What this table holds is the mean nearest-neighbour distance and maximum zone-centre phonon frequency without LO shift of 16 crystals of three elements. None of it is measured: every value comes from PBE calculations run in the unnamed plane-wave code.

| crystal | mean nearest-neighbour distance (Å) | max. phonon at Γ, no LO shift (cm⁻¹) |
|---|---|---|
| ScBiO3 (R-3c) | 2.1524 | 646 |
| Zr2TiO6 (Immm) | 2.1369 | 640 |
| Ta6SiC5 (C2/m) | 2.2254 | 623 |
| GaIn2N3 (Imm2) | 2.0435 | 591 |
| Y3GaN4 (R-3m) | 2.3634 | 570 |
| Ga2SbN (R3m) | 2.1750 | 515 |
| Cs2BaSi4 (Ima2) | 2.8821 | 476 |
| SiGeSn (Cm) | 2.4968 | 377 |
| Pd2SiGe (Pmc2_1) | 2.4792 | 333 |
| ZnSnP2 (P-4m2) | 2.4339 | 318 |
| ZrSn3S8 (R-3m) | 2.5996 | 316 |
| Co2SiGe (P4/mmm) | 2.4768 | 275 |
| Fe2NiPt (P2/m) | 2.6019 | 264 |
| Ga3In2Sb5 (C2) | 2.7297 | 199 |
| Ba3Zr2Te7 (I4/mmm) | 3.0331 | 185 |
| Sn2TeS (P4/mmm) | 3.0817 | 96 |

If you sort by mean nearest-neighbour distance, the maximum zone-centre phonon frequencies without LO shift tend to drop as you go, so a larger mean nearest-neighbour distance mostly goes with a lower maximum zone-centre phonon frequency without LO shift. Compare Cs2BaSi4 with Co2SiGe. The mean nearest-neighbour distance is larger for Cs2BaSi4 (2.8821 Å against 2.4768 Å), but the maximum zone-centre phonon frequency without LO shift of Cs2BaSi4 is higher (476 cm⁻¹ against 275 cm⁻¹). Of all the crystals here, the mean nearest-neighbour distance is largest for Sn2TeS (3.0817 Å) and smallest for GaIn2N3 (2.0435 Å).